Calculated substitution energy and distance to the site's neighbours of silicon-doped crystals that contain aluminium

Listed below are 9 silicon-doped crystals that contain aluminium with their substitution energy and distance to the site's neighbours. All values were computed with MACE-MPA-0 using MACE.

```json
[
  {"crystal": "Al3InN4", "crystal structure": "P3m1", "defect": "Si-doped, cell of 32 atoms", "substitution energy (eV)": 0.66, "mean distance to neighbours (Å)": 1.81},
  {"crystal": "AlGa3P4", "crystal structure": "P-43m", "defect": "Si-doped, cell of 32 atoms", "substitution energy (eV)": 0.86, "mean distance to neighbours (Å)": 2.29},
  {"crystal": "AlGa2AsN2", "crystal structure": "P3m1", "defect": "Si-doped, cell of 24 atoms", "substitution energy (eV)": 2.17, "mean distance to neighbours (Å)": 2.31},
  {"crystal": "Al3CoCuIr", "crystal structure": "P4mm", "defect": "Si-doped, cell of 24 atoms", "substitution energy (eV)": 0.93, "mean distance to neighbours (Å)": 2.52},
  {"crystal": "AlIn2SbAs2", "crystal structure": "P3m1", "defect": "Si-doped, −1.6% biaxial strain in the (0001) plane, cell of 24 atoms", "substitution energy (eV)": 0.49, "mean distance to neighbours (Å)": 2.53},
  {"crystal": "AlGaIn4As2P4", "crystal structure": "C222", "defect": "Si-doped, cell of 24 atoms", "substitution energy (eV)": 1.25, "mean distance to neighbours (Å)": 2.56},
  {"crystal": "TiTaAl12Mo2", "crystal structure": "I4/mmm", "defect": "Si-doped, cell of 32 atoms", "substitution energy (eV)": 0.34, "mean distance to neighbours (Å)": 2.71},
  {"crystal": "Al2GePbI2", "crystal structure": "–", "defect": "Si-doped, sheet, cell of 24 atoms", "substitution energy (eV)": 0.32, "mean distance to neighbours (Å)": 2.76},
  {"crystal": "Sc2Al", "crystal structure": "P6_3/mmc", "defect": "Si-doped, cell of 36 atoms", "substitution energy (eV)": -0.55, "mean distance to neighbours (Å)": 3.05}
]
```

A higher substitution energy mostly goes with a smaller distance to the site's neighbours in these crystals. A deviation: Si-doped AlGaIn4As2P4 has substitution energy 1.25 eV and distance to the site's neighbours 2.56 Å, while Si-doped Al3InN4 has substitution energy 0.66 eV and distance to the site's neighbours 1.81 Å. Although the substitution energy of Si-doped AlGaIn4As2P4 is higher, its distance to the site's neighbours is larger.

For the 3 members that contain indium, the mean distance to the site's neighbours is 2.30 Å. For all other members it is 2.61 Å. The distance to the site's neighbours ranges from 1.81 Å for Si-doped Al3InN4 to 3.05 Å for Si-doped Sc2Al. Each defect is neutral, and its energy counts the exchanged atoms against the pure elements.